Here we look at 16 crystals that contain boron. For each one, the density, elastic constant C11, maximum zone-centre phonon frequency without LO shift and Debye temperature were computed with PET-MAD-S 1.6, using UPET, and the results are collected in the table.

```
crystal,structure,density (g/cm³),C11 (GPa),"max. phonon at Γ, no LO shift (cm⁻¹)",elastic Debye temperature (K)
AlB6P7,R3m,2.886,312.64,791,900.29
B3P2N,P3m1,3.056,359.23,1018,1064.39
NaBO2,I-42d,3.239,337.71,988,878.41
AlB3AsP3,P3m1,3.343,243.40,749,718.33
B4PN3,P3m1,3.382,540.70,1156,1440.40
Al5B2As5P2,R3m,3.583,151.37,623,467.72
AlBSbP,P3m1,4.053,171.15,657,454.41
LaB6,Pm-3m,4.659,296.97,1032,666.60
B4SbAs2P,R3m,5.034,294.69,746,640.07
InBAsP,P-4m2,5.077,142.50,651,381.69
InB5Sb4As2,P3m1,5.949,180.68,639,396.40
InBSb2,R3m,5.972,78.53,541,244.78
InBSb2,P3m1,6.001,77.49,540,243.06
NbB2,P6/mmm,6.800,430.42,759,759.40
SrHfB2C2,P-3m1,8.294,482.78,869,679.16
TiWBC,R3m,9.899,463.19,726,604.14
```

Scanning the Debye temperature column, you will find the largest value for B4PN3, at 1440.40 K, and the smallest for InBSb2 (P3m1), at 243.06 K. As a rough rule, crystals with a higher maximum zone-centre phonon frequency without LO shift also tend to have a higher Debye temperature.

LaB6 and AlB6P7 run against this tendency. LaB6 has the higher maximum zone-centre phonon frequency without LO shift of the two (1032 cm⁻¹ and 791 cm⁻¹), while its Debye temperature is lower (666.60 K and 900.29 K). A second case worth looking at involves InBAsP and Al5B2As5P2. Here InBAsP has the higher maximum zone-centre phonon frequency without LO shift, with 651 cm⁻¹ against 623 cm⁻¹ for Al5B2As5P2. Its Debye temperature, however, is lower, at 381.69 K compared with 467.72 K for Al5B2As5P2. Group the crystals by whether they contain indium. The 4 that do have a mean Debye temperature of 316.48 K, the others one of 772.78 K.